# Minimum direct gaps across crystals that contain fluorine

The table lists the minimum direct gaps of 18 crystals that contain fluorine, calculated with r2SCAN in VASP 6.6.1. Crystal structures come from a prior relaxation with PBEsol. Mean atomic mass comes from the formula, not from the calculations.

```
crystal    structure  minimum direct gap (eV)  mean atomic mass (u)
MgF2            Pa-3                    7.967                    21
NaMgF3          Pnma                    7.879                    21
Li4AgF5       I4/mmm                    3.077                    23
SrCa3F8        Pm-3m                    7.814                    30
Rb2KScF6       Fm-3m                    7.465                    37
CaCdF4          Cmmm                    5.257                    38
Rb2KGaF6       Fm-3m                    6.959                    39
BaCaF4          R-3m                    7.388                    42
InCuF4          C2/m                    0.233                    42
BaZn2F6        P-3m1                    4.973                    42
NaTlGeF6       F-43m                    5.794                    46
Cs2NaInF6      Fm-3m                    6.510                    52
CaPbF4          R-3m                    5.393                    54
Cs2CuBiF6      Fm-3m                    1.763                    65
ScInTl2F6      Fm-3m                    2.393                    68
BiOF            R-3m                    3.634                    81
BaIF          P4/nmm                    4.346                    94
BaCdBiF       P4/nmm                    0.485                   119
```

Mean atomic mass and minimum direct gap mostly move in opposite directions here. Cs2NaInF6 runs against this: its mean atomic mass is higher than that of Li4AgF5 (52 u against 23 u), but its minimum direct gap is larger (6.510 eV against 3.077 eV).

Averaged over the 3 crystals that contain bismuth, the minimum direct gap is 1.961 eV. The remaining crystals average 5.563 eV. MgF2 has the largest minimum direct gap in the table (7.967 eV), and InCuF4 has the smallest (0.233 eV).